### Calculated maximum shift of a host atom and outward shift of the neighbours of point defects in crystals that contain silicon

This table covers 17 point defects in crystals that contain silicon. The columns give maximum shift of a host atom and outward shift of the neighbours, calculated with r2SCAN in the unnamed code.

| crystal | crystal structure | defect | max. shift of a host atom (Å) | mean outward shift of neighbours (Å) |
|---|---|---|---|---|
| Si7Ge4Sn | Cm | Si vacancy (site 6 of 7), cell of 23 atoms | 1.852 | −0.438 |
| SiS | – | S-on-Si antisite, sheet, cell of 48 atoms | 0.608 | 0.295 |
| Li2SiO3 | Cmc2_1 | Li-on-Si antisite, cell of 48 atoms | 0.567 | 0.182 |
| HfMoSi2C4 | P3m1 | C vacancy (next to 1 Mo and 3 Si), cell of 31 atoms | 0.505 | −0.164 |
| Zn2SiGeAs4 | I-4 | As vacancy, cell of 39 atoms | 0.406 | 0.013 |
| NbSiC2 | P6_3mc | C-on-Si antisite, cell of 32 atoms | 0.378 | −0.208 |
| Nb2Si3C5 | Imm2 | Si vacancy (site 2 of 2), cell of 29 atoms | 0.320 | 0.310 |
| Si5C3 | P3m1 | C-on-Si antisite (site 5 of 5), cell of 32 atoms | 0.288 | −0.199 |
| TiNbSi4 | Amm2 | Si vacancy (site 2 of 4), cell of 29 atoms | 0.270 | −0.056 |
| VSiC2 | P3m1 | Si vacancy (site 1 of 2), cell of 31 atoms | 0.240 | 0.239 |
| Ba2SrSi6 | P-1 | Si vacancy (site 1 of 3), cell of 35 atoms | 0.236 | −0.081 |
| TaSi5C6 | P3m1 | Si-on-Ta antisite, cell of 48 atoms | 0.220 | −0.160 |
| Pt8Si5Ge3 | Pm | Ge vacancy (next to 2 Ge and 6 Pt), cell of 31 atoms | 0.187 | −0.025 |
| SiS2 | I-42d | Si-on-S antisite, cell of 24 atoms | 0.179 | 0.018 |
| Co3IrSi4 | R3 | Ir vacancy, cell of 31 atoms | 0.171 | −0.095 |
| CaSi2 | R-3m | Ca vacancy, −1.2% biaxial strain in the (0001) plane, cell of 47 atoms | 0.107 | 0.008 |
| In2CdSiAs4 | I-42m | Cd-on-In antisite, cell of 32 atoms | 0.032 | −0.007 |

No clear link between the outward shift of the neighbours and the maximum shift of a host atom appears here. The Si vacancy in Nb2Si3C5 has the largest outward shift of the neighbours in the table, 0.310 Å. The smallest outward shift of the neighbours belongs to the Si vacancy in Si7Ge4Sn, with −0.438 Å.